Lattice parameter a, formation energy and lattice parameter b for a set of crystals of space group Pmmn that contain nitrogen

For this part of the work we calculated the lattice parameter a, formation energy and lattice parameter b of 7 crystals of space group Pmmn that contain nitrogen, using MACE-MPA-0 as implemented in MACE, and the results are collected in the table below.

```
crystal   a (Å)  formation energy (eV/atom)  b (Å)
InBN2    2.8322                       -0.06   6.31
TiAl2N3  2.9147                       -1.35   4.11
TiAlN2   2.9497                       -1.43   4.10
HfVN2    3.0276                       -1.34   5.26
InAlN2   3.0764                       -0.38   4.44
ZrHfN2   3.1758                       -1.75   5.46
Zr2HfN3  3.2381                       -1.77   4.58
```

Among these crystals, Zr2HfN3 has the largest lattice parameter a, at 3.2381 Å, while InBN2 has the smallest, at 2.8322 Å. The table suggests that a higher formation energy goes, more often than not, with a smaller lattice parameter a.

This tendency does not hold everywhere. InAlN2 has a higher formation energy than TiAl2N3 (-0.38 eV/atom against -1.35 eV/atom), yet its lattice parameter a of 3.0764 Å is larger than the 2.9147 Å of TiAl2N3. If we group together the 3 crystals that contain hafnium, their mean lattice parameter a comes to 3.1472 Å, while the other crystals average 2.9432 Å.